Below are the maximum shift of a host atom, outward shift of the neighbours and gap between filled and empty levels of 6 point defects in crystals that contain antimony. They come from PBEsol calculations in VASP.

| crystal | crystal structure | defect | max. shift of a host atom (Å) | mean outward shift of neighbours (Å) | gap between filled and empty levels (eV) |
|---|---|---|---|---|---|
| Al5Ga3Sb4As4 | P3m1 | As vacancy (site 3 of 4), cell of 47 atoms | 0.6 | −0.245 | 0.0 |
| Ga3In2Sb2P3 | R3m | P-on-Sb antisite (next to 3 Ga and 1 In), cell of 30 atoms | 0.3 | −0.204 | 0.0 |
| Al4SbAs2P | I-4 | Sb-on-P antisite, cell of 32 atoms | 0.2 | 0.202 | 0.9 |
| Ga4SbAsP2 | I-4 | Sb-on-P antisite (site 2 of 2), cell of 32 atoms | 0.2 | 0.190 | 0.7 |
| Al3GaSb2As2 | Pm | As-on-Sb antisite (site 2 of 2), cell of 32 atoms | 0.2 | −0.145 | 0.3 |
| TaRuSb | half-Heusler | Sb-on-Ta antisite, cell of 24 atoms | 0.1 | 0.024 | 0.3 |

A trend links the two properties. When the gap between filled and empty levels is larger, the outward shift of the neighbours is usually larger as well. The mean gap between filled and empty levels is 0.5 eV among the 3 crystals that contain phosphorus and 0.2 eV among the remaining ones.